For 10 crystals that contain antimony, the table gives the density of states near the Fermi level and volume per atom. These are calculated values, obtained with AM05 in SIESTA 5.4.2. The mean atomic mass in the table is taken from the formula, not from the calculations.

```
crystal,structure,mean atomic mass (u),DOS within 0.2 eV of the Fermi level (states/eV per atom),volume per atom (Å³)
SbTe3,R3m,126,0.64,30.8
Al2Ni4BiSb,Pm,77,0.48,14.7
PtSb,NiAs type,158,0.44,20.9
In4Sb3N,P-43m,105,0.34,29.5
SnPbSbCl,Amm2,121,0.33,30.0
GaCu6Sb,Pmm2,72,0.26,13.2
Cu3SbS4,I-42m,55,0.26,19.4
AlIn2SbN2,Imm2,68,0.21,19.1
LaTi2SbO6,Cm,45,0.15,12.2
SrZn2Sb2,P-3m1,92,0.03,26.8
```

By and large, the density of states near the Fermi level and the mean atomic mass rise together here: where the density of states near the Fermi level is higher, the mean atomic mass is usually higher too. Compare Cu3SbS4 with SrZn2Sb2. The density of states near the Fermi level is 0.26 states/eV per atom for Cu3SbS4 and 0.03 states/eV per atom for SrZn2Sb2, so Cu3SbS4 has the higher density of states near the Fermi level. Even so, its mean atomic mass is lower: 55 u against 92 u. A word of caution: whether all of these crystals can be made is not something these calculations show. Some of them have never left the paper.